### Comparing tantalum-doped crystals by distance to the site's neighbours and change in volume per atom

Using the unnamed code and HSE06, we calculated the distance to the site's neighbours and change in volume per atom for 18 tantalum-doped crystals, and the table shows the results.

| crystal | crystal structure | defect | mean distance to neighbours (Å) | change in volume (%) |
|---|---|---|---|---|
| NiSi2 | fluorite | Ta-doped, cell of 24 atoms | 2.51 | 4.6 |
| Ru | hcp | Ta-doped, cell of 36 atoms | 2.69 | 1.0 |
| Al5Mo | R-3c | Ta-doped, cell of 48 atoms | 2.80 | 0.6 |
| Ti2Rh | I4/mmm | Ta-doped, cell of 27 atoms | 2.90 | 0.6 |
| TiAg | P4/nmm | Ta-doped, cell of 32 atoms | 2.89 | 0.1 |
| TiAl | P4/mmm | Ta-doped, cell of 32 atoms | 2.84 | 0.1 |
| Au5Sn | R32 | Ta-doped, cell of 24 atoms | 2.92 | 0.0 |
| BaNb4O6 | P4/mmm | Ta-doped, cell of 33 atoms | 2.06 | 0.0 |
| InCuSe2 | I-42d | Ta-doped, cell of 32 atoms | 2.52 | −0.4 |
| Hf5N4 | R-3m | Ta-doped, cell of 36 atoms | 2.28 | −0.5 |
| HfNi2Si2 | I4/mmm | Ta-doped, cell of 45 atoms | 2.94 | −0.7 |
| ZrTe | WC type | Ta-doped, cell of 36 atoms | 2.86 | −0.7 |
| Hf4BiAsP2 | P-6m2 | Ta-doped, cell of 32 atoms | 2.48 | −0.7 |
| Hf4Co7Ge6 | Im-3m | Ta-doped, cell of 34 atoms | 2.75 | −0.7 |
| ZrHfSbAs | P6_3mc | Ta-doped, cell of 32 atoms | 2.76 | −0.8 |
| Zr5Ga2C3 | R-3m | Ta-doped, cell of 30 atoms | 2.31 | −1.2 |
| Sc2C | CdI2 type | Ta-doped, cell of 27 atoms | 2.10 | −1.9 |
| Bi | R-3m | Ta-doped, cell of 32 atoms | 2.98 | −3.7 |

Whatever the change in volume per atom, the distance to the site's neighbours seems to go its own way in this table. No crystal in the table exceeds the distance to the site's neighbours of Ta-doped Bi, at 2.98 Å, and none falls below that of Ta-doped BaNb4O6, at 2.06 Å. On average, the distance to the site's neighbours is 2.88 Å for the 3 crystals that contain titanium and 2.60 Å for the others.